## Net spin moment per atom and degree of spin polarisation near the Fermi level for crystals that contain manganese

For each of 8 crystals that contain manganese, the net spin moment per atom and degree of spin polarisation near the Fermi level were calculated using rSCAN as implemented in Quantum ESPRESSO, and the results are collected in the following table. The atomic positions and cell parameters used were those obtained from a previous PBEsol relaxation.

```
crystal           net moment per atom (μB)  degree of spin polarisation (%)
La2MnFeO6 (R-3)                        0.1                              100
MnCo (CsCl type)                       2.0                               73
Mn2FeNi (P4/mmm)                       2.6                               63
Mn3Co3Ni2 (P4mm)                       2.1                               53
MnCo (P4/mmm)                          2.5                               53
Ti3MnS6 (R-3)                          0.3                               41
Mn3Ni2Pt3 (P4mm)                       1.8                               13
MnFe3 (P4/mmm)                         2.2                                0
```

We find no consistent trend linking the net spin moment per atom to the degree of spin polarisation near the Fermi level among the entries listed. Across the table, the net spin moment per atom is largest for Mn2FeNi (2.6 μB) and smallest for La2MnFeO6 (0.1 μB).